Calculated with AM05 in SIESTA, the volume per atom, density of states near the Fermi level and formation energy of 9 crystals of space group P2/m are summarized in the following table. Only the mean atomic mass is derived from the formula, not from the calculations.

```
crystal	volume per atom (Å³)	DOS within 0.2 eV of the Fermi level (states/eV per atom)	mean atomic mass (u)	formation energy (eV/atom)
ZrHfTi2N4	10.499	0.38	53	-2.050
HfTi2TaN4	10.147	0.40	64	-1.872
HfTi2NbN4	10.159	0.41	53	-1.887
TaMo3	15.837	0.44	117	-0.098
NbMo3	15.821	0.49	95	-0.075
TiMo7	15.352	0.53	90	-0.076
WMo3	15.447	0.56	118	-0.005
AgW3	15.915	0.70	165	0.511
NiMo3	14.213	0.90	87	0.131
```

At 15.915 Å³, the volume per atom of AgW3 is the largest in the table. That of HfTi2TaN4, 10.147 Å³, is the smallest. There is a clear tendency for the mean atomic mass to be higher in crystals whose volume per atom is larger. For ZrHfTi2N4 and HfTi2TaN4, the trend does not hold: the volume per atom is 10.499 Å³ for ZrHfTi2N4 and 10.147 Å³ for HfTi2TaN4, whereas the mean atomic mass is 53 u and 64 u, respectively, so the mean atomic mass of ZrHfTi2N4 is lower.